Below are 14 crystals of space group P4/nmm that contain silicon. For each, the volume per atom and formation energy are given. The values come from PBE calculations in VASP.

```json
[
  {"crystal": "HoNi10Si2", "volume per atom (Å³)": 11.91, "formation energy (eV/atom)": -0.444},
  {"crystal": "SmNi10Si2", "volume per atom (Å³)": 12.10, "formation energy (eV/atom)": -0.420},
  {"crystal": "TbFe4Ni6Si2", "volume per atom (Å³)": 12.32, "formation energy (eV/atom)": -0.305},
  {"crystal": "CoNiSi4", "volume per atom (Å³)": 13.01, "formation energy (eV/atom)": -0.436},
  {"crystal": "LiBe2SiGe", "volume per atom (Å³)": 14.19, "formation energy (eV/atom)": 0.034},
  {"crystal": "HoNi2SiGe", "volume per atom (Å³)": 15.29, "formation energy (eV/atom)": -0.770},
  {"crystal": "TbCoIrSi2", "volume per atom (Å³)": 16.06, "formation energy (eV/atom)": -0.872},
  {"crystal": "TaSiAs", "volume per atom (Å³)": 16.33, "formation energy (eV/atom)": -0.505},
  {"crystal": "YPt2Si2", "volume per atom (Å³)": 17.41, "formation energy (eV/atom)": -1.093},
  {"crystal": "CePt2Si2", "volume per atom (Å³)": 17.82, "formation energy (eV/atom)": -1.091},
  {"crystal": "YMnSi", "volume per atom (Å³)": 18.37, "formation energy (eV/atom)": -0.600},
  {"crystal": "LaPt2Si2", "volume per atom (Å³)": 18.49, "formation energy (eV/atom)": -1.121},
  {"crystal": "YReSi", "volume per atom (Å³)": 19.10, "formation energy (eV/atom)": -0.495},
  {"crystal": "LaAlPt2Si", "volume per atom (Å³)": 19.16, "formation energy (eV/atom)": -1.105}
]
```

LiBe2SiGe has the highest formation energy in the table, 0.034 eV/atom. LaPt2Si2 has the lowest formation energy, -1.121 eV/atom. In most cases a higher formation energy goes with a smaller volume per atom. This is a tendency, not a law. Not every pair fits. For LiBe2SiGe the formation energy is 0.034 eV/atom and the volume per atom is 14.19 Å³. For HoNi10Si2 they are -0.444 eV/atom and 11.91 Å³. The volume per atom of LiBe2SiGe is larger, although its formation energy is higher. Of the crystals listed, 4 contain platinum. Mean formation energy: -1.103 eV/atom. Mean for the remainder: -0.481 eV/atom.

PBE slightly overestimates volumes as a rule. This makes densities slightly too low.